**Data on maximum atomic spin moments for crystals of space group C2/c that contain oxygen**

Calculations with r2SCAN in VASP 6.6.1 gave the maximum atomic spin moments shown here for 11 crystals of space group C2/c that contain oxygen. The crystal structures were relaxed beforehand with PBE+U. Mean atomic masses are taken from the formulas, not from the calculations.

```
crystal     max. spin moment of an atom (μB)  mean atomic mass (u)
CoIr2O6                                  2.6                    60
FeBiO2F2                                 4.2                    56
VMnAg4O6                                 3.7                    53
Mg2Ta2VO8                                2.6                    45
LaMn2O4                                  4.4                    45
VCdGeO5                                  1.0                    39
Ca3CrRuO6                                3.4                    34
VGaO2F2                                  1.9                    32
Li2Cr4O7                                 2.8                    26
Li2MnCrO4                                3.7                    23
Li6MnNi2O6                               4.5                    21
```

Sorting the entries by maximum atomic spin moment does not bring the mean atomic mass into any clear order. The 4 crystals that contain manganese have a mean maximum atomic spin moment of 4.1 μB, the remaining ones a mean of 2.6 μB.